In MACE, we ran MACE-MPA-0 calculations on 6 crystals of space group Cm. The table holds the resulting density and volume per atom. The mean atomic mass follows from the formula of each crystal, so it is not a calculated result.

| crystal | density (g/cm³) | volume per atom (Å³) | mean atomic mass (u) |
|---|---|---|---|
| MgBeO2 | 2.850 | 9.514 | 16 |
| Cu6SeS5 | 4.879 | 17.599 | 52 |
| Si9Ge | 2.612 | 20.689 | 33 |
| SnSeO | 5.662 | 20.889 | 71 |
| Cu2AuSn3 | 8.980 | 20.963 | 113 |
| Si4GeSn3 | 4.342 | 25.869 | 68 |

The volume per atom ranges from 9.514 Å³ for MgBeO2 to 25.869 Å³ for Si4GeSn3. In most cases, the crystals whose volume per atom is larger are also those whose mean atomic mass is higher. Not every pair fits. Take Si9Ge (volume per atom 20.689 Å³, mean atomic mass 33 u) and Cu6SeS5 (volume per atom 17.599 Å³, mean atomic mass 52 u): Si9Ge has the larger volume per atom, yet its mean atomic mass is lower. The 3 crystals that contain tin have a mean volume per atom of 22.574 Å³, the others one of 15.934 Å³. Si9Ge (volume per atom 20.689 Å³, mean atomic mass 33 u) and Cu2AuSn3 (volume per atom 20.963 Å³, mean atomic mass 113 u) show that two crystals with nearly equal volume per atom can differ clearly in mean atomic mass.